Values: effective electron mass, minimum direct gap and mean nearest-neighbour distance of 11 crystals that contain cadmium, obtained from OFR2 calculations run in VASP.

```
crystal        structure  electron mass (mₑ)  minimum direct gap (eV)  mean nearest-neighbour distance (Å)
GaCd2AgSe4         I-42m                0.07                    0.586                               2.4947
Cd6SeS5             P3m1                0.12                    0.892                               2.5385
MgCd2HgSe4         I-42m                0.09                    0.862                               2.5883
CdSe         zinc blende                0.07                    0.748                               2.6360
AlCd2AgSe4         I-42m                0.11                    0.981                               2.4844
AlCdPS               R3m                0.18                    2.000                               2.3632
CdSiP2             I-42d                0.35                    1.419                               2.3283
Mg2Zn2CdTe5        I-4m2                0.14                    1.666                               2.6952
Mg2Zn2CdS5         I-4m2                0.22                    2.260                               2.3834
CdSe            wurtzite                0.08                    0.809                               2.6366
InCd2AgSe4         I-42m                0.05                    0.373                               2.6103
```

The effective electron mass mostly rises with the minimum direct gap: a larger minimum direct gap tends to come with a larger effective electron mass. AlCdPS goes against this: its minimum direct gap is larger than that of CdSiP2 (2.000 eV against 1.419 eV), yet its effective electron mass is smaller (0.18 mₑ against 0.35 mₑ). CdSiP2 has the largest effective electron mass in the table, 0.35 mₑ, and InCd2AgSe4 the smallest, 0.05 mₑ.